**Films with (110) faces that contain platinum: maximum atomic spin moment and density of states near the Fermi level**

I ran LDA calculations in SIESTA for 7 films with (110) faces that contain platinum, and the table collects the resulting maximum atomic spin moment and density of states near the Fermi level. All structures were first relaxed with PBE, and the calculations start from those.

| crystal | crystal structure | film | max. spin moment of an atom (μB) | DOS within 0.2 eV of the Fermi level (states/eV per atom) |
|---|---|---|---|---|
| Al2CoPt(110) | P4/mmm | 6.4 Å | 0.002 | 0.54 |
| Ni5Pt(110) | Pmmm | 8.4 Å | 0.722 | 1.83 |
| NiPt(110) | P4/mmm | 15.4 Å | 0.745 | 1.73 |
| Ni3Pt(110) | C2/m | 8.8 Å | 0.795 | 1.72 |
| Fe3Co2Pt(110) | P4/mmm | 5.9 Å | 3.045 | 0.94 |
| FeNiPt2(110) | P4/mmm | 5.8 Å | 3.193 | 1.45 |
| FeHgPt2(110) | P4/mmm | 4.1 Å | 3.304 | 0.81 |

The largest maximum atomic spin moment in the table belongs to FeHgPt2(110), at 3.304 μB, and the smallest to Al2CoPt(110), at 0.002 μB. Knowing the maximum atomic spin moment of a crystal in this table does not help much in guessing its density of states near the Fermi level.